**Mean nearest-neighbour distance and density of crystals of three elements**

The table below holds 19 crystals of three elements. Its columns give the mean nearest-neighbour distance and density. The values come from calculations with PBE in VASP 6.6.1. The mean atomic mass follows from the formula, not from the calculations.

```
crystal,mean nearest-neighbour distance (Å),mean atomic mass (u),density (g/cm³)
K8Te3Se (Pm-3m),3.461,64.55,2.41
AuBi8Sb (C222),3.077,199.06,10.21
Y2ScSb3 (Immm),3.019,98.01,5.72
Pb2SeS (P4/nmm),3.009,131.36,7.62
BaPbS2 (P2_1/c),2.876,102.16,5.38
Nb6ZnSn (Pm-3),2.671,92.69,8.53
Zn2CrFe (P4/mmm),2.613,59.65,7.28
GaCu6Bi (Pmm2),2.584,82.50,9.31
La4S3N2 (Pnnm),2.574,75.54,5.23
ScNi2Si2 (I4/mmm),2.409,43.70,5.18
ZrRuN2 (P-6m2),2.227,55.08,8.20
HfNb5N6 (C2/m),2.193,60.59,9.17
TaMoC2 (C2/m),2.158,75.23,11.47
GeSe4C (Cc),2.124,66.75,4.05
CrReO4 (Immm),1.931,50.37,7.94
ScAl3N4 (Pm),1.917,22.74,3.27
AlBiO4 (P3_221),1.817,49.99,4.97
AlBiO4 (P6_3mc),1.784,49.99,3.15
HfSi5N8 (Pm),1.760,30.78,4.40
```

The mean atomic mass and the mean nearest-neighbour distance tend to go together. A higher mean atomic mass mostly comes with a larger mean nearest-neighbour distance. An exception appears with Nb6ZnSn and K8Te3Se. Of the two, Nb6ZnSn has the higher mean atomic mass: 92.69 u versus 64.55 u. Its mean nearest-neighbour distance, however, is smaller: 2.671 Å versus 3.461 Å. We see the same break with TaMoC2 and Zn2CrFe. For TaMoC2, the mean atomic mass is 75.23 u. For Zn2CrFe, it is 59.65 u. So TaMoC2 has the higher mean atomic mass of the two. Still, its mean nearest-neighbour distance is smaller: 2.158 Å for TaMoC2 and 2.613 Å for Zn2CrFe. Measured volumes are usually slightly smaller than those from PBE. So measured densities are usually slightly higher.